Calculations with PBE in VASP were carried out for 15 crystals of space group F-43m that contain boron, and the resulting volume per atom and density are collected in the table. No calculation is needed for the mean atomic mass, which is fixed by the formula of each crystal.

| crystal | volume per atom (Å³) | density (g/cm³) | mean atomic mass (u) |
|---|---|---|---|
| SiB5 | 7.20 | 3.2 | 13.7 |
| RuB5 | 7.33 | 5.9 | 25.9 |
| WB5 | 7.63 | 8.6 | 39.6 |
| InB5 | 9.89 | 4.7 | 28.1 |
| Mn3B4 | 10.32 | 4.8 | 29.7 |
| Cr3B4 | 10.99 | 4.3 | 28.5 |
| LiScBH4 | 11.17 | 1.4 | 9.5 |
| W2B5 | 11.60 | 8.6 | 60.2 |
| ZrB4C2 | 12.18 | 3.1 | 22.6 |
| WSiB4 | 15.50 | 4.6 | 42.5 |
| W5B | 16.39 | 15.7 | 155.0 |
| GaBAs4 | 20.14 | 5.2 | 63.4 |
| B2Bi3 | 23.89 | 9.0 | 129.7 |
| Na4BI | 29.98 | 2.1 | 38.3 |
| Pr2B | 42.06 | 3.9 | 97.5 |

Where a crystal has a higher mean atomic mass than another, its density is in most cases higher as well. Exceptions exist, such as Pr2B compared with RuB5. The mean atomic mass of Pr2B (97.5 u) is higher than that of RuB5 (25.9 u), but its density (3.9 g/cm³) is lower than 5.9 g/cm³. Density is mean atomic mass divided by volume per atom. The atoms of Pr2B are heavier, but each takes up more room (42.06 Å³ compared with 7.33 Å³ for RuB5), and this is why Pr2B ends up the less dense of the two. Likewise, for Na4BI and InB5 the mean atomic mass is higher for Na4BI (38.3 u against 28.1 u), while the density of Na4BI is lower (2.1 g/cm³ against 4.7 g/cm³). That Na4BI is less dense than InB5 despite its heavier atoms comes down to volume. Each atom of Na4BI occupies 29.98 Å³, each atom of InB5 only 9.89 Å³, and since density is mean atomic mass over volume per atom, this difference decides the result. A mean density of 9.4 g/cm³ is obtained for the 4 crystals that contain tungsten, compared with 4.3 g/cm³ for the others. The lowest density is obtained for LiScBH4 (1.4 g/cm³) and the highest density for W5B (15.7 g/cm³).